## Calculated values of net spin moment per atom and band gap for crystals of four elements

This table holds calculated values, not measured ones: the net spin moment per atom and band gap of 15 crystals of four elements, obtained with HSE06 in VASP 6.6.1. Before these calculations, I relaxed the crystal structures with PBE. The column for mean atomic mass needs no calculation. It follows from the formula of each crystal.

```
crystal,structure,mean atomic mass (u),net moment per atom (μB),band gap (eV)
LiScMn2O4,Pmmm,28.22,0.000,0.0
VBiN2F2,Cmmm,54.32,0.276,0.0
La2RuBiO6,R3,68.39,0.100,0.0
YTi4Cu3O12,Im-3,33.15,0.100,0.0
BaSrV2S6,P-6m2,51.92,0.200,0.0
Ba2LiOsO6,Fm-3m,56.78,0.000,0.0
LaGdPt2Bi2,P-4m2,184.05,1.188,0.0
TiMoCN,P3m1,42.46,0.250,0.0
CoCu2SnSe4,C2,77.58,0.000,0.9
MnHgPb2O4,P4/mmm,91.74,0.000,1.3
Ba2MnHgO4,P4/mmm,74.27,0.000,1.6
K2OsH5Br,I4mm,39.26,0.222,1.7
Ti2MnNiO6,R3,30.54,0.700,2.8
Cs2CrAgCl6,P-3m1,63.84,0.300,3.1
KNiP3O9,R3,23.91,0.143,6.1
```

There is no clear tendency linking the band gaps and the net spin moments per atom of these crystals.